Below are 7 films that contain gallium with their minimum direct gap, electron affinity, surface energy and ionisation energy, each calculated in Quantum ESPRESSO using PBE.

| crystal | crystal structure | film | minimum direct gap (eV) | electron affinity (eV) | surface energy (J/m²) | ionisation energy (eV) |
|---|---|---|---|---|---|---|
| GaN(110) | zinc blende | 9.7 Å | 1.55 | 4.29 | 1.707 | 5.8 |
| GaBPN(11-20) | R3m | 9.6 Å | 0.94 | 4.16 | 1.199 | 5.1 |
| Al2GaAs2P(010) | Imm2 | 12.0 Å | 1.65 | 4.11 | 0.732 | 5.3 |
| GaIn2AsP2(100) | Imm2 | 6.2 Å | 1.03 | 4.54 | 0.608 | 5.2 |
| Al3GaSb2P2(11-20) | R3m | 4.2 Å | 1.83 | 3.71 | 0.421 | 5.4 |
| Ga5Sb4As(100) | I-4m2 | 4.3 Å | 0.69 | 4.11 | 0.368 | 4.8 |
| GaCuS2(11-20) | P3m1 | 3.8 Å | 1.86 | 3.61 | 0.181 | 5.5 |

The ionisation energy ranges from 4.8 eV for Ga5Sb4As(100) to 5.8 eV for GaN(110). Across the table, minimum direct gaps and ionisation energies mostly rise together. Compare Al3GaSb2P2(11-20) with GaN(110): the minimum direct gap of Al3GaSb2P2(11-20) is larger at 1.83 eV (against 1.55 eV), but its ionisation energy of 5.4 eV is lower than the 5.8 eV of GaN(110). The 3 crystals that contain arsenic have a mean ionisation energy of 5.1 eV, the rest 5.5 eV.